For 9 films that contain silicon we have calculated the ionisation energy, electron affinity and band gap with PBEsol, using SIESTA, and the results are collected in the following table.

| crystal | crystal structure | film | ionisation energy (eV) | electron affinity (eV) | band gap (eV) |
|---|---|---|---|---|---|
| SiGe2Sn(11-20) | R3m | 4.1 Å, H-capped | 4.89 | 2.929 | 1.96 |
| SiC(110) | zinc blende | 7.7 Å, H-capped | 5.12 | 3.184 | 1.93 |
| SiGeSn2(11-20) | R3m | 4.2 Å, H-capped | 4.94 | 3.233 | 1.71 |
| SiO2(001) | P4_32_12 | 4.6 Å | 6.63 | 5.020 | 1.61 |
| Si5Ge(010) | Imm2 | 5.8 Å, H-capped | 4.68 | 3.254 | 1.42 |
| Si3Ge2Sn(11-20) | P3m1 | 6.0 Å, H-capped | 4.66 | 3.253 | 1.41 |
| Si4Ge(100) | C2/m | 11.3 Å, H-capped | 4.75 | 3.690 | 1.06 |
| Si4H(111) | – | 13 Å, H-capped, H at the surface | 4.73 | 3.834 | 0.90 |
| Ba2Si(111) | antifluorite | 4.6 Å | 0.87 | 0.303 | 0.57 |

The ionisation energy is highest for SiO2(001), where it reaches 6.63 eV, and lowest for Ba2Si(111), where it comes to 0.87 eV. On the whole, crystals with a larger band gap also tend to have a higher ionisation energy, although the trend is not without exceptions. Looking closely, SiGe2Sn(11-20) and SiO2(001) do not fit the pattern. The band gap is 1.96 eV for SiGe2Sn(11-20) and 1.61 eV for SiO2(001), while the ionisation energy is 4.89 eV for SiGe2Sn(11-20) and 6.63 eV for SiO2(001), so the ionisation energy of SiGe2Sn(11-20) is lower.